### Calculated distance to the site's neighbours and change in volume per atom of point defects in crystals that contain oxygen

The table lists distance to the site's neighbours and change in volume per atom for 15 point defects in crystals that contain oxygen, all calculated with PET-OMat-S in UPET 0.3.1.

```
crystal    crystal structure                      defect  mean distance to neighbours (Å)  change in volume (%)
Sr3SiO                  Pnma  Ge-doped, cell of 40 atoms                             3.38                   0.2
BaTe2O6                 Cmcm   K-doped, cell of 36 atoms                             3.10                   0.8
LuY3O6                    R3  Ba-doped, cell of 30 atoms                             2.71                   3.3
TiSi2O6                   C2                     4.17% P                             2.31                   1.8
ZnGa4CdO8              F-43m  Pb-doped, cell of 28 atoms                             2.29                   4.7
AlFe2BiO6                 R3  Pb-doped, cell of 40 atoms                             2.29                  -0.4
BaSrTi2O6                R3m                    12.5% Bi                             2.24                   5.2
Mg3Zn2O5                C2/m  Li-doped, cell of 30 atoms                             2.18                  -0.6
K2NbSbO6                Amm2                     8.33% N                             2.07                   0.7
Mg2SiSnO6                 R3  Ga-doped, cell of 40 atoms                             2.03                  -0.8
Sr2HfCrO6              Fm-3m  Rh-doped, cell of 40 atoms                             1.96                   0.8
SiO2                P4_2/mnm  Pt-doped, cell of 48 atoms                             1.96                   2.4
Re2MoO9                 Cmmm                     11.1% F                             1.95                   3.1
Zr3HfO8                P-4m2  Ta-doped, cell of 48 atoms                             1.93                  -0.6
Sr3V2O8                 R-3m  Ti-doped, cell of 26 atoms                             1.82                   1.0
```

Here, knowing the distance to the site's neighbours of a crystal says little about its change in volume per atom. BaSrTi2O6 with 12.5% Bi shows the largest change in volume per atom here (5.2 %), Ga-doped Mg2SiSnO6 the smallest (-0.8 %).